**A table of gap between filled and empty levels and substitution energy for selenium-doped crystals**

Below are the gap between filled and empty levels and substitution energy of 13 selenium-doped crystals. Each value comes from an r2SCAN calculation carried out in VASP.

```
crystal,crystal structure,defect,gap between filled and empty levels (eV),substitution energy (eV)
VAg3Te4,P-43m,"Se-doped, cell of 32 atoms",0.6,-0.4
Al4SbAs3,P-43m,"Se-doped, cell of 32 atoms",0.0,-0.4
Sn2TeS,R-3m,"Se-doped, cell of 28 atoms",0.0,-0.1
ZnSnAs2,I-42d,"Se-doped, cell of 32 atoms",0.0,0.2
LaCuSO,P4/nmm,"Se-doped, cell of 32 atoms",2.0,0.2
MgCdS2,P3m1,"Se-doped, cell of 36 atoms",2.5,0.3
Zr3Hf2S10,–,"Se-doped, sheet, cell of 30 atoms",1.5,0.4
CdCu2SiS4,Pmn2_1,"Se-doped, cell of 32 atoms",1.4,0.4
GaInP2,Cm,"Se-doped, cell of 36 atoms",0.0,0.7
CdCl2,–,"Se-doped, sheet, cell of 36 atoms",0.9,2.7
MgZn3O4,P3m1,"Se-doped, cell of 32 atoms",0.8,3.4
NaCl,rock salt,"Se-doped, cell of 32 atoms",0.0,3.8
BN,wurtzite,"Se-doped, cell of 48 atoms",0.0,14.9
```

Among the crystals, 5 contain sulfur. Their gap between filled and empty levels averages 1.5 eV, while that of the others averages 0.3 eV. For these crystals, there is no evident connection between the gap between filled and empty levels and the substitution energy. We treat the defects as neutral, and their energies are taken relative to the pure elements with which atoms are exchanged.